Computed maximum atomic spin moment and defect formation energy across hafnium vacancies

This entry collects 12 hafnium vacancies. For each one, the maximum atomic spin moment and defect formation energy were calculated with PBE, and the runs were done in Quantum ESPRESSO 7.5.

| crystal | crystal structure | defect | max. spin moment of an atom (μB) | defect formation energy (eV) |
|---|---|---|---|---|
| Sr2HfTiO6 | I4/m | Hf vacancy, cell of 39 atoms | 0.4 | 15.718 |
| KLiHfN2 | P-4m2 | Hf vacancy, cell of 29 atoms | 0.4 | 10.005 |
| Hf3GeO8 | P-43m | Hf vacancy, cell of 23 atoms | 0.5 | 16.575 |
| HfO2 | I4_1/amd | Hf vacancy, cell of 29 atoms | 0.6 | 7.026 |
| ZrHfO4 | I4_1/a | Hf vacancy, cell of 23 atoms | 0.6 | 16.322 |
| Hf2SiGeO8 | I-4 | Hf vacancy (site 1 of 2), cell of 23 atoms | 0.6 | 16.401 |
| ZrHf3O8 | P-4m2 | Hf vacancy (site 1 of 2), cell of 47 atoms | 0.6 | 16.105 |
| Hf3TiO8 | C222 | Hf vacancy (site 2 of 2), cell of 35 atoms | 0.6 | 16.706 |
| HfSnO4 | Cmmm | Hf vacancy, cell of 23 atoms | 0.6 | 16.931 |
| HfGeO4 | I4_1/a | Hf vacancy, cell of 23 atoms | 0.6 | 15.444 |
| ZrHf2TiO8 | Pm | Hf vacancy (site 1 of 2), cell of 23 atoms | 0.7 | 15.876 |
| Li2HfWO6 | R3 | Hf vacancy, cell of 39 atoms | 0.7 | 15.709 |

Knowing the defect formation energy of a crystal here tells you little about its maximum atomic spin moment, because the two do not track each other in any clear way. The defect formation energy barely separates the Hf vacancy in Sr2HfTiO6 from the Hf vacancy in HfGeO4, 15.718 eV against 15.444 eV, while the maximum atomic spin moment does: 0.4 μB for the Hf vacancy in Sr2HfTiO6 and 0.6 μB for the Hf vacancy in HfGeO4. At 16.931 eV, the Hf vacancy in HfSnO4 tops the table in defect formation energy, while the Hf vacancy in HfO2 sits at the bottom with 7.026 eV. These are neutral defects. Any atom added or removed is taken from or given to the pure element.